### How crystals that contain titanium compare: density of states near the Fermi level, mean nearest-neighbour distance, formation energy and density

Below are calculated density of states near the Fermi level, mean nearest-neighbour distance, formation energy and density for 10 crystals that contain titanium. The calculations used PBEsol and ran in Quantum ESPRESSO 7.5.

```
crystal             DOS within 0.2 eV of the Fermi level (states/eV per atom)  mean nearest-neighbour distance (Å)  formation energy (eV/atom)  density (g/cm³)
Sc2TiAgN4 (P-6m2)                                                        0.20                               2.0416                       -1.16              4.9
Ti3VC2N2 (R3m)                                                           0.40                               2.0915                       -1.31              5.5
Ti2TaMoSi4 (Pmm2)                                                        0.42                               2.6006                       -0.46              6.9
Ti2VW2N5 (I4mm)                                                          0.48                               2.0734                       -1.05             10.3
KTiSe2 (R3m)                                                             0.50                               2.7423                       -1.20              4.4
Ti2NbVSi4 (Pmmm)                                                         0.55                               2.5317                       -0.51              5.2
TiB (I4_1/amd)                                                           0.56                               2.0888                       -0.86              4.7
TiW4 (Fmmm)                                                              0.68                               2.7213                       -0.04             16.6
Ti3Al2W3 (R32)                                                           1.12                               2.5535                       -0.16             10.1
TiCo3 (Cu3Au type)                                                       1.13                               2.5113                       -0.26              8.3
```

The density of states near the Fermi level and the formation energy tend to rise together. Where the density of states near the Fermi level is higher, the formation energy is usually higher too. The tendency does not hold for KTiSe2 and Ti2TaMoSi4. With 0.50 states/eV per atom against 0.42 states/eV per atom, KTiSe2 has the higher density of states near the Fermi level, but with -1.20 eV/atom against -0.46 eV/atom, its formation energy is lower. 3 crystals in the table contain nitrogen. Their mean formation energy is -1.17 eV/atom. For the rest, it is -0.50 eV/atom. TiW4 has the highest formation energy in the table, at -0.04 eV/atom. Ti3VC2N2 has the lowest, at -1.31 eV/atom.